**Worked example: minimum direct gap and effective electron mass of crystals that contain oxygen**

In this example, 11 crystals that contain oxygen are compared. Their minimum direct gap and effective electron mass were calculated with vdW-DF-cx, using SIESTA. The crystal structures used here had been relaxed beforehand with a different method, r2SCAN. The mean atomic mass is not calculated in the same way as the other columns. It is obtained from the formula alone.

```
crystal    structure  mean atomic mass (u)  minimum direct gap (eV)  electron mass (mₑ)
CaGeH2O4       I-42d                  22.3                      4.4                0.43
KCaCO3F        P-6m2                  22.6                      4.6                0.60
BaCaTi2O6      Fm-3m                  36.9                      1.8                0.55
BaCaZr2O6      Fm-3m                  45.6                      3.1                0.49
ZnSnO3           R32                  46.4                      1.4                0.19
TaNbO5          Cmcm                  50.6                      1.2                0.38
TaSbO5          Cmcm                  54.7                      1.0                0.41
BaCaHf2O6       Pmm2                  63.0                      3.8                0.59
BaCaHf2O6      Fm-3m                  63.0                      3.6                0.48
HfO2          P2_1/c                  70.2                      4.1                1.31
ScAu2BiO4      P-3m1                  89.0                      1.9                0.51
```

When the crystals are compared in pairs, the one with the larger effective electron mass usually also has the larger minimum direct gap. Not all crystals follow the trend, as BaCaTi2O6 and CaGeH2O4 show. The effective electron mass is larger for BaCaTi2O6 (0.55 mₑ versus 0.43 mₑ), but the minimum direct gap of BaCaTi2O6, 1.8 eV, is smaller than that of CaGeH2O4, 4.4 eV.

When the mean minimum direct gap is taken separately, 3.5 eV is obtained for the 6 crystals that contain calcium and 1.9 eV for the others. For KCaCO3F, the minimum direct gap is largest in the table, at 4.6 eV. For TaSbO5, it is smallest, at 1.0 eV.

Calculations like these are not able to show that every one of these crystals can be made. A number of them exist only on paper.